For 7 crystals of space group P3m1, the net spin moments per atom were calculated with PBEsol, using SIESTA, and are listed below. The geometries had been relaxed with rev-vdW-DF2 before the present calculations. Unlike the other columns, the mean atomic mass comes directly from the formula.

| crystal | net moment per atom (μB) | mean atomic mass (u) |
|---|---|---|
| MnIn2GeTe5 | 0.49 | 111 |
| Sc2MnGeTe5 | 0.55 | 95 |
| PtReSe4 | 0.15 | 116 |
| MnGa2GeTe5 | 0.41 | 101 |
| Lu2MnGeTe5 | 0.56 | 124 |
| CrSeS | 0.72 | 54 |
| MnGeBi2Te5 | 0.56 | 132 |

No consistent trend connects the mean atomic mass with the net spin moment per atom here.